What follows is a table of 18 crystals that contain zinc. The density of states near the Fermi level and Fermi velocity in it were calculated at the PBEsol level with FLEUR MaX-R8.1. Before these calculations, the structures had been relaxed with a different method, r2SCAN. The mean atomic mass column needs no calculation at all, since the formula fixes it.

```
crystal  structure  DOS within 0.2 eV of the Fermi level (states/eV per atom)  mean atomic mass (u)  mean Fermi velocity (×10⁵ m/s)
ZnCdTe2       R-3m                                                      0.476                108.25                           5.495
ZnPbTe2       R-3m                                                      0.192                131.94                           5.690
ZnTe     rock salt                                                      0.503                 96.49                           6.462
ZnRu2Ge     P4/mmm                                                      1.038                 85.04                           3.597
ZnNi        P4/mmm                                                      0.304                 62.04                           7.028
ZnAgRe2     P4/mmm                                                      0.782                136.42                           5.341
HgZnTe2     P4/mmm                                                      0.440                130.29                           7.898
ZnCu         Fd-3m                                                      0.250                 64.46                          12.937
ZnPdO2        R-3m                                                      0.679                 50.95                           3.764
Sc2ZnGa     P4/mmm                                                      0.693                 56.25                           3.429
TiZnNi2    Heusler                                                      0.765                 57.66                           3.513
Zn2AuGe      F-43m                                                      0.466                100.09                           9.664
ZnCdTe2     P4/mmm                                                      0.499                108.25                           5.122
HgZnTe2       R-3m                                                      0.603                130.29                           6.225
Zn2SbBr       R-3m                                                      0.270                 83.11                           7.789
LiZn         Fd-3m                                                      0.307                 36.16                          10.101
ZnAg     CsCl type                                                      0.247                 86.62                          14.567
ZnCd         Fd-3m                                                      0.365                 88.89                          15.257
```

Looking down the columns, crystals with a higher Fermi velocity usually show a lower density of states near the Fermi level. For Zn2AuGe and ZnPbTe2, the Fermi velocity is 9.664 ×10⁵ m/s and 5.690 ×10⁵ m/s, and the density of states near the Fermi level is 0.466 states/eV per atom and 0.192 states/eV per atom. Here the crystal with the higher Fermi velocity has the higher density of states near the Fermi level, against the tendency.

ZnCd and Zn2SbBr are also an exception. The Fermi velocity of ZnCd (15.257 ×10⁵ m/s) is higher than that of Zn2SbBr (7.789 ×10⁵ m/s), and still the density of states near the Fermi level of ZnCd (0.365 states/eV per atom) is higher than the 0.270 states/eV per atom of Zn2SbBr. The highest Fermi velocity in the table belongs to ZnCd (15.257 ×10⁵ m/s). The lowest belongs to Sc2ZnGa (3.429 ×10⁵ m/s).